Films with (100) faces: surface energy and maximum atomic spin moment

The table lists the surface energy and maximum atomic spin moment of 11 films with (100) faces, all calculated with PBEsol in the unnamed code.

| crystal | crystal structure | film | surface energy (J/m²) | max. spin moment of an atom (μB) |
|---|---|---|---|---|
| MnCoF4(100) | Cmmm | 10.1 Å | 0.5 | 4.15 |
| FeCoNi(100) | I4mm | 4.9 Å | 2.8 | 2.77 |
| FeCo2Ni2(100) | C2/m | 14.2 Å | 2.9 | 2.63 |
| ThMn2Ge2(100) | I4/mmm | 4.0 Å | 1.9 | 2.20 |
| FeCoTe2(100) | Imm2 | 7.9 Å | 0.8 | 1.92 |
| Mg4NiO5(100) | C2/m | 17.1 Å | 3.1 | 1.55 |
| Co2Si(100) | Pnma | 4.8 Å | 2.5 | 1.41 |
| Li2VAlO4(100) | Pmmn | 6.0 Å | 0.7 | 1.38 |
| VO2(100) | Pnma | 9.3 Å | 0.5 | 0.98 |
| ThCo2As2(100) | P4/nmm | 8.3 Å | 1.5 | 0.51 |
| BaCo2Ge2(100) | I4/mmm | 4.0 Å | 1.3 | 0.50 |

Sorting the crystals by surface energy leaves their maximum atomic spin moment without any recognisable pattern. The 3 crystals that contain nickel have a mean surface energy of 2.9 J/m², against 1.2 J/m² for the others.